Calculations with MACE-MPA-0 in MACE 0.3.16 were carried out for 12 crystals of space group P4/mmm that contain antimony. The table lists the resulting mean nearest-neighbour distance and density.

| crystal | mean nearest-neighbour distance (Å) | density (g/cm³) |
|---|---|---|
| Li2NbSbO6 | 2.111 | 4.3 |
| Ca2NbSbO6 | 2.201 | 4.6 |
| Na2NbSbO6 | 2.152 | 4.7 |
| LiZr2SbO6 | 2.236 | 4.7 |
| K2NbSbO6 | 2.181 | 4.9 |
| YCd4SbO4 | 2.372 | 6.4 |
| GdY2SbC | 2.652 | 6.6 |
| SiSnSb2 | 3.078 | 6.7 |
| Y2BiSb | 3.141 | 6.8 |
| Gd4BiSbC4 | 2.585 | 8.0 |
| PbSb | 3.176 | 8.5 |
| SrHfBi2Sb4 | 3.270 | 8.6 |

The upper end of the density range was 8.6 g/cm³, for SrHfBi2Sb4. The lower end was 4.3 g/cm³, for Li2NbSbO6. In most cases, the crystals with the higher density also showed the larger mean nearest-neighbour distance. Gd4BiSbC4 and SiSnSb2 went against this trend. Gd4BiSbC4 had the higher density of the two (8.0 g/cm³ against 6.7 g/cm³), yet its mean nearest-neighbour distance was smaller: 2.585 Å against 3.078 Å.